**A look at density and minimum optical phonon frequency in crystals that contain sulfur**

None of the numbers below were measured. The density and minimum optical phonon frequency of these 11 crystals that contain sulfur were calculated with SevenNet-l3i5 in SevenNet 0.13.0.

<table>
<tr><th>crystal</th><th>structure</th><th>density (g/cm³)</th><th>min. optical phonon at Γ (cm⁻¹)</th></tr>
<tr><td>BaSrTi2S6</td><td>P-6m2</td><td>3.73</td><td>-110.56</td></tr>
<tr><td>Mg3Zn3Se2S4</td><td>Cm</td><td>3.88</td><td>-58.00</td></tr>
<tr><td>SrCaCu2S4</td><td>P4/mmm</td><td>3.89</td><td>62.74</td></tr>
<tr><td>Cu2ZnSnS4</td><td>I-4</td><td>4.47</td><td>69.27</td></tr>
<tr><td>LaLuSO2</td><td>P3m1</td><td>5.82</td><td>42.03</td></tr>
<tr><td>Hf3SnS8</td><td>P-4m2</td><td>5.99</td><td>-28.52</td></tr>
<tr><td>Eu3Te2S</td><td>P-3m1</td><td>6.39</td><td>52.12</td></tr>
<tr><td>MgPb2SeS2</td><td>P-3m1</td><td>6.48</td><td>40.30</td></tr>
<tr><td>ZnHgPb6S8</td><td>P2/m</td><td>6.70</td><td>18.40</td></tr>
<tr><td>Hf3P2S3</td><td>P-62m</td><td>7.45</td><td>20.44</td></tr>
<tr><td>HgPbS2</td><td>R-3m</td><td>8.06</td><td>16.25</td></tr>
</table>

Cu2ZnSnS4 has the highest minimum optical phonon frequency in the table, at 69.27 cm⁻¹, and BaSrTi2S6 the lowest, at -110.56 cm⁻¹. Whatever the density, the minimum optical phonon frequency seems to go its own way in this table. Mg3Zn3Se2S4 and SrCaCu2S4 have nearly the same density, 3.88 g/cm³ and 3.89 g/cm³, but clearly different minimum optical phonon frequencies: -58.00 cm⁻¹ against 62.74 cm⁻¹.

Some entries in this phonon table carry a minus sign. These are imaginary frequencies, written as negative values, and they tell us that the structure is not stable in this form.